The 12 crystals of space group P4/mmm that contain platinum in the table come with their elastic constant C13, elastic constant C12 and mean nearest-neighbour distance. These are MACE-MPA-0 results from MACE.

```
crystal	C13 (GPa)	C12 (GPa)	mean nearest-neighbour distance (Å)
InAgPt6	159.7	156	2.83
PtRhW6	250.6	254	2.79
Ta3Pt5W2	204.4	198	2.79
ZnAlPt6	185.6	128	2.76
CuAgPt2	129.1	149	2.76
FePtIr6	244.5	256	2.70
FePt	162.5	107	2.70
MnFeNiPt	169.3	112	2.57
MnCo2Ni2Pt2Ru	162.8	170	2.56
MnNi9Pt2	162.0	164	2.55
Al4CoPt	85.8	55	2.48
Cd6PtRuC2	59.9	75	2.42
```

Of all entries, FePtIr6 has the highest elastic constant C12, 256 GPa. Al4CoPt has the lowest one, 55 GPa. A higher elastic constant C12 mostly goes with a higher elastic constant C13 here. InAgPt6 breaks the pattern when set beside MnFeNiPt. Its elastic constant C12 is higher (156 GPa against 112 GPa). Its elastic constant C13, however, is lower (159.7 GPa against 169.3 GPa). CuAgPt2 and FePt are another exception. CuAgPt2 has the higher elastic constant C12, with 149 GPa against 107 GPa. Yet its elastic constant C13 is lower, with 129.1 GPa against 162.5 GPa.